# Notes on electron affinity, ionisation energy and minimum direct gap of films that contain sulfur

I used VASP 6.6.1 with PBEsol to calculate the electron affinity, ionisation energy and minimum direct gap of the 13 films that contain sulfur in this table. I did not relax the structures with the method used for these numbers. They were relaxed with PBE first.

| crystal | crystal structure | film | electron affinity (eV) | ionisation energy (eV) | minimum direct gap (eV) |
|---|---|---|---|---|---|
| BaAg2S2(11-20) | P-3m1 | 8.8 Å | 3.127 | 4.13 | 1.007 |
| Zn2CdSe2S(010) | Cm | 8.1 Å | 4.132 | 5.83 | 1.702 |
| Ge2TeS(010) | Cm | 6.0 Å | 4.269 | 5.06 | 0.989 |
| CdPbTeS(11-20) | R3m | 8.5 Å | 3.573 | 5.31 | 1.772 |
| AgBiS(010) | Pnma | 6.6 Å | 4.381 | 4.87 | 0.716 |
| MgS(10-10) | P6_3mc | 10.5 Å | 4.063 | 4.33 | 0.270 |
| BaSeS(010) | Cc | 9.9 Å | 3.187 | 4.39 | 1.216 |
| CdHgS2(11-20) | R3m | 8.4 Å | 4.760 | 5.85 | 1.086 |
| Na3AsS4(001) | P-42_1c | 18.0 Å | 4.293 | 5.90 | 1.603 |
| Pb3Te2S(10-10) | P-3m1 | 15.6 Å | 4.070 | 4.59 | 0.517 |
| In2SeS(100) | Pmn2_1 | 8.2 Å | 4.459 | 5.74 | 1.288 |
| BeCd2Se2S(010) | Imm2 | 12.3 Å | 4.141 | 5.47 | 1.332 |
| ZnCdSeS(11-20) | P3m1 | 4.1 Å | 3.650 | 6.15 | 2.498 |

Sorting by minimum direct gap roughly sorts by ionisation energy too, since larger minimum direct gaps tend to come with higher ionisation energies. I note CdPbTeS(11-20) against CdHgS2(11-20) as an exception: the minimum direct gap is 1.772 eV vs. 1.086 eV, so the minimum direct gap of CdPbTeS(11-20) is larger, while its ionisation energy, 5.31 eV, is lower than the 5.85 eV I get for CdHgS2(11-20).